### Table of elastic constant C44 and elastic constant C11 for crystals of space group I4/mmm

We ran LDA calculations in the unnamed code for 7 crystals of space group I4/mmm. The table shows the resulting elastic constant C44 and elastic constant C11.

| crystal | C44 (GPa) | C11 (GPa) |
|---|---|---|
| Mg | 32.3 | 32.7 |
| Zn8SiGe2Sn | 33.5 | 96.0 |
| Hg3TeS2 | 20.1 | 107.4 |
| KNaGa3 | 6.5 | 90.8 |
| AlFe7 | 164.9 | 409.8 |
| Mg8SiGe2Sn | 44.2 | 109.1 |
| WGe2 | 158.2 | 357.3 |

Crystals with a higher elastic constant C11 tend to have a higher elastic constant C44 as well. Compare Hg3TeS2 (elastic constant C11 107.4 GPa, elastic constant C44 20.1 GPa) with Mg (elastic constant C11 32.7 GPa, elastic constant C44 32.3 GPa). Hg3TeS2 has the higher elastic constant C11, yet the lower elastic constant C44. AlFe7 has the highest elastic constant C11 in the table, with 409.8 GPa. Mg has the lowest elastic constant C11, with 32.7 GPa.